**Worked example: density of states near the Fermi level, net spin moment per atom and degree of spin polarisation near the Fermi level of crystals of four elements**

The density of states near the Fermi level, net spin moment per atom and degree of spin polarisation near the Fermi level of 10 crystals of four elements appear in the table that follows. They come from calculations with PBE, carried out in GPAW. Before these calculations were made, each structure was relaxed using PBEsol. Unlike the other columns, the mean atomic mass needs no calculation beyond the formula itself.

| crystal | structure | DOS within 0.2 eV of the Fermi level (states/eV per atom) | net moment per atom (μB) | degree of spin polarisation (%) | mean atomic mass (u) |
|---|---|---|---|---|---|
| YTiAl2O6 | R32 | 0.27 | 0.10 | 100 | 28.67 |
| CoCu2GeS4 | I-42m | 0.43 | 0.33 | 47 | 48.36 |
| Mg2Fe3Co3C2 | P4mm | 0.70 | 0.51 | 68 | 41.70 |
| MnCo2NiB2 | Cm | 1.00 | 0.56 | 25 | 42.19 |
| Fe2Sb2P3Cl3 | Pmm2 | 0.59 | 0.44 | 32 | 55.45 |
| CaMnFeAs2 | I-4m2 | 0.65 | 0.52 | 41 | 60.14 |
| Mn2AgAuAs2 | P-4m2 | 0.44 | 1.16 | 12 | 94.09 |
| Fe5CoNiPt | P4/mmm | 0.99 | 1.91 | 40 | 73.99 |
| Sr2HfRuO6 | I4/m | 0.27 | 0.20 | 98 | 55.08 |
| Al4CoCu2Ir | P4mm | 0.29 | 0.07 | 0 | 60.77 |

Crystals with a higher density of states near the Fermi level tend, on the whole, to have a larger net spin moment per atom as well. This does not hold for every pair. Although the density of states near the Fermi level of Mg2Fe3Co3C2 (0.70 states/eV per atom) is higher than that of Mn2AgAuAs2 (0.44 states/eV per atom), the net spin moment per atom of Mg2Fe3Co3C2 is smaller: 0.51 μB against 1.16 μB. No crystal in the table exceeds the net spin moment per atom of Fe5CoNiPt, which is 1.91 μB, and none falls below that of Al4CoCu2Ir, which is 0.07 μB.